# Computed values for crystals that contain antimony: volume per atom, density and formation energy

The following table gives calculated values for 7 crystals that contain antimony: the volume per atom, density and formation energy, obtained with PBEsol in VASP 6.6.1. The mean atomic mass in the table is fixed by the formula of each crystal, so no calculation is needed for it.

```
crystal        structure  volume per atom (Å³)  density (g/cm³)  formation energy (eV/atom)  mean atomic mass (u)
Al2GaSb3As4P2         Cm                 23.59              5.0                     -0.1005                 70.88
BaCaSb4               Pm                 30.82              6.0                     -0.6827                110.74
AlInB2Sb4          P-4m2                 24.36              5.5                      0.3584                 81.31
Al3SbAs2              Cm                 24.91              3.9                     -0.3050                 58.76
Cu3SbS3              R3c                 17.96              5.4                     -0.2099                 58.37
TiSb2             I4/mcm                 20.97              7.7                     -0.4695                 97.13
LaYSb2Te2           P4mm                 28.64              7.0                     -1.2189                121.09
```

The formation energy mostly runs against the mean atomic mass: crystals with a higher mean atomic mass generally show a lower formation energy. Not every pair follows the tendency. AlInB2Sb4 has the higher mean atomic mass (81.31 u, compared with 58.76 u for Al3SbAs2), yet its formation energy is higher (0.3584 eV/atom, compared with -0.3050 eV/atom). Averaged over the 3 crystals that contain aluminium, the formation energy comes to -0.0157 eV/atom, compared with -0.6452 eV/atom for the rest.